Each row of the table is one of 9 crystals of two elements, and the columns give the elastic constant C44, shear modulus and volume per atom. These values were obtained by calculation with SevenNet-0 in SevenNet.

| crystal | structure | C44 (GPa) | shear modulus (GPa) | volume per atom (Å³) |
|---|---|---|---|---|
| Ta6In5 | P6_3/mmc | 21 | 30.05 | 20.509 |
| K2O | antifluorite | 8 | 14.56 | 22.573 |
| FeMo7 | Im-3m | 7 | 16.88 | 15.462 |
| FeSb3 | Im-3 | 13 | 19.75 | 23.851 |
| GeS | rock salt | 9 | 26.77 | 20.214 |
| CoGe | P2_13 | 57 | 43.84 | 12.580 |
| Nb4N | Pm-3m | 26 | 31.71 | 16.341 |
| HgSe | zinc blende | 13 | 9.10 | 30.865 |
| Nb2C | CdI2 type | 39 | 60.22 | 14.325 |

Scanning the elastic constant C44 column, you will find the largest value for CoGe, at 57 GPa, and the smallest for FeMo7, at 7 GPa. Sort the rows by elastic constant C44 and the shear modulus mostly climbs along with it, so a higher elastic constant C44 usually means a higher shear modulus. Not every pair follows this rule. HgSe has a higher elastic constant C44 than FeMo7 (13 GPa against 7 GPa), yet its shear modulus is lower: 9.10 GPa against 16.88 GPa.